For this exercise I calculated the formation energies of 10 crystals that contain tungsten with PBE, running GPAW 26.7.0, and collected the results in the table below. The mean atomic mass in the table is not a result of the calculations. It follows from the formula alone.

```
crystal           formation energy (eV/atom)  mean atomic mass (u)
TaWO5 (Pmma)                         -2.3242                    64
WO3 (P4/ncc)                         -2.1567                    58
WSiO4 (Pnc2)                         -1.9560                    46
WPbO5 (Pc)                           -1.4957                    67
Zr2TiWSi8 (C222)                     -0.4675                    53
TiNi3Ir3W (Pmm2)                     -0.3806                   123
WB2 (P6_3/mmc)                       -0.3402                    68
WN (P6_3/mmc)                        -0.1943                    99
W3Mo4 (C2/m)                         -0.0048                   134
ZnPdW6 (P4/mmm)                       0.2328                   159
```

Crystals with a higher formation energy mostly have a higher mean atomic mass as well. Compare WSiO4 with TaWO5: with formation energy values of -1.9560 eV/atom and -2.3242 eV/atom, the formation energy of WSiO4 is higher. Its mean atomic mass, however, is lower, at 46 u against 64 u. Of all entries, ZnPdW6 has the highest formation energy, at 0.2328 eV/atom, and TaWO5 the lowest, at -2.3242 eV/atom.